### A table of electron affinity, band gap and ionisation energy for films that contain gallium

We calculated the electron affinity, band gap and ionisation energy of 16 films that contain gallium with r2SCAN. The calculations used VASP 6.6.1. The table gives the results.

| crystal | crystal structure | film | electron affinity (eV) | band gap (eV) | ionisation energy (eV) |
|---|---|---|---|---|---|
| GaIn5N6(10-10) | P31m | 15.6 Å | 4.796 | 0.550 | 5.35 |
| GaIn2SbAs2(010) | Imm2 | 19.3 Å | 4.102 | 0.641 | 4.74 |
| AlGaAsP(010) | Cm | 5.9 Å | 4.927 | 0.699 | 5.63 |
| Al2Ga2AsP3(010) | Cm | 5.9 Å | 4.973 | 0.729 | 5.70 |
| GaAs(001) | Pa-3 | 10.4 Å | 4.138 | 0.894 | 5.03 |
| YGaIn2N4(010) | Cm | 8.9 Å | 3.576 | 0.922 | 4.50 |
| GaTlTe2(100) | I4/mcm | 12.5 Å | 4.582 | 1.009 | 5.59 |
| Ga3Sb2P(100) | Imm2 | 8.3 Å | 3.930 | 1.069 | 5.00 |
| Ga2AsP(11-20) | R3m | 9.8 Å | 4.205 | 1.143 | 5.35 |
| Al2GaSb2As(100) | Imm2 | 8.6 Å | 4.019 | 1.169 | 5.19 |
| Ga3In2Sb5(100) | Imm2 | 4.4 Å | 3.813 | 1.229 | 5.04 |
| AlGaIn3Sb5(11-20) | R3m | 4.5 Å | 3.716 | 1.388 | 5.10 |
| GaP(10-10) | wurtzite | 16.6 Å | 3.778 | 1.643 | 5.42 |
| GaB2As3(100) | Imm2 | 3.6 Å | 3.846 | 1.655 | 5.50 |
| AgGaS2(110) | I-42d | 10.0 Å | 4.094 | 2.098 | 6.19 |
| ScGaO3(001) | Pnma | 5.0 Å | 3.345 | 3.440 | 6.78 |

The electron affinity largely runs against the band gap. Crystals with a larger band gap mostly show a smaller electron affinity. An exception is AgGaS2(110). Its band gap of 2.098 eV is larger than the 0.922 eV of YGaIn2N4(010). Its electron affinity of 4.094 eV is larger than the 3.576 eV of YGaIn2N4(010).